### Table of degree of spin polarisation near the Fermi level and maximum atomic spin moment for crystals of two elements

For 6 crystals of two elements, the degree of spin polarisation near the Fermi level and maximum atomic spin moment were calculated with MN15-L, using VASP, and are collected in the table. The geometries used here were obtained from an earlier relaxation with r2SCAN. Values of mean atomic mass are taken from the formula and were not calculated.

```
crystal             degree of spin polarisation (%)  mean atomic mass (u)  max. spin moment of an atom (μB)
CoCu3 (Cu3Au type)                             60.3                 62.39                             2.121
VO2 (P4_2/mnm)                                100.0                 27.65                             1.256
CoPt3 (Cu3Au type)                             52.9                161.04                             2.444
VO (P-62m)                                     84.7                 33.47                             1.486
TiHg (P4/nmm)                                  73.0                124.23                             1.540
CoNi3 (Cu3Au type)                             78.7                 58.75                             2.139
```

Crystals with a larger maximum atomic spin moment mostly have a lower degree of spin polarisation near the Fermi level. Not all crystals follow this pattern. For CoNi3, the maximum atomic spin moment is 2.139 μB and thus larger than the 2.121 μB of CoCu3, while the degree of spin polarisation near the Fermi level of CoNi3 (78.7 %) is higher than that of CoCu3 (60.3 %).